Mean nearest-neighbour distance, surface energy and density of states near the Fermi level of films that contain vanadium

This screening covered 14 films that contain vanadium. Their mean nearest-neighbour distance, surface energy and density of states near the Fermi level were computed with PBEsol in Quantum ESPRESSO and are collected in the table.

| crystal | crystal structure | film | mean nearest-neighbour distance (Å) | surface energy (J/m²) | DOS within 0.2 eV of the Fermi level (states/eV per atom) |
|---|---|---|---|---|---|
| ScVAl2(110) | Pmmm | 9.1 Å | 2.6199 | 1.572 | 1.2 |
| VPt2(010) | Immm | 3.8 Å | 2.5399 | 2.953 | 1.8 |
| TiVSi2(100) | Immm | 3.4 Å | 2.4939 | 2.110 | 1.0 |
| TiVSi3Ge(100) | C2 | 4.1 Å | 2.4918 | 1.787 | 0.5 |
| ScVSi2(010) | Pmc2_1 | 10.1 Å | 2.4668 | 1.993 | 0.8 |
| NbVS4(010) | Cmmm | 4.1 Å | 2.3248 | 0.736 | 1.3 |
| VS2(100) | rutile | 14.2 Å | 2.2415 | 0.538 | 0.8 |
| Ta3V2C5(001) | Immm | 15.3 Å | 2.1261 | 3.829 | 0.5 |
| Nb3V2N5(010) | Amm2 | 7.1 Å | 2.0749 | 3.398 | 0.6 |
| V2PC(11-20) | P6_3/mmc | 4.6 Å | 2.0680 | 2.840 | 0.8 |
| Nb3VN4(11-20) | P-6m2 | 7.3 Å | 2.0462 | 2.849 | 0.6 |
| VSnO4(100) | Cmmm | 9.7 Å | 1.9065 | 1.195 | 0.2 |
| NbVN2(11-20) | P3m1 | 4.6 Å | 1.8812 | 1.553 | 0.5 |
| VSiC2(11-20) | P3m1 | 4.7 Å | 1.8431 | 2.449 | 0.4 |

There is a general trend for the density of states near the Fermi level and the mean nearest-neighbour distance to rise together, although it does not hold for every crystal. The trend has exceptions. V2PC(11-20) has a higher density of states near the Fermi level than TiVSi3Ge(100) (0.8 states/eV per atom against 0.5 states/eV per atom), yet its mean nearest-neighbour distance, 2.0680 Å, is smaller than that of TiVSi3Ge(100), 2.4918 Å. VPt2(010) has the highest density of states near the Fermi level in the set, at 1.8 states/eV per atom, while the lowest density of states near the Fermi level belongs to VSnO4(100), at 0.2 states/eV per atom.